**Computed net spin moment per atom, work function, density of states near the Fermi level and surface energy across films that contain nickel**

The table below lists the net spin moment per atom, work function, density of states near the Fermi level and surface energy of 6 films that contain nickel. All values were calculated with r2SCAN in VASP 6.6.1.

```
crystal          crystal structure    film  net moment per atom (μB)  work function (eV)  DOS within 0.2 eV of the Fermi level (states/eV per atom)  surface energy (J/m²)
FeCo8Ni3(10-10)              P-31m  11.1 Å                      1.65               4.475                                                      0.829                  2.554
FeNi(001)                     Pmma   8.6 Å                      1.86               4.566                                                      0.599                  2.088
InNi3(0001)               P6_3/mmc   4.2 Å                      0.36               4.590                                                      0.817                  1.487
Ni4Pd(100)                    C2/m  10.8 Å                      0.69               4.610                                                      1.034                  2.028
FeCo4Ni4(001)               I4/mmm   6.9 Å                      1.48               4.616                                                      1.032                  2.519
Fe6Co5Ni(010)                 Cmmm  17.8 Å                      2.31               4.834                                                      0.613                  2.533
```

In the net spin moment per atom column, the top value is found for Fe6Co5Ni(010) and the bottom value for InNi3(0001), 2.31 μB and 0.36 μB respectively. As a rule, where the surface energy is higher, the net spin moment per atom is larger too. FeCo8Ni3(10-10) and FeNi(001) go against this tendency: FeCo8Ni3(10-10) has the higher surface energy (2.554 J/m² against 2.088 J/m²), yet its net spin moment per atom is smaller, 1.65 μB against 1.86 μB.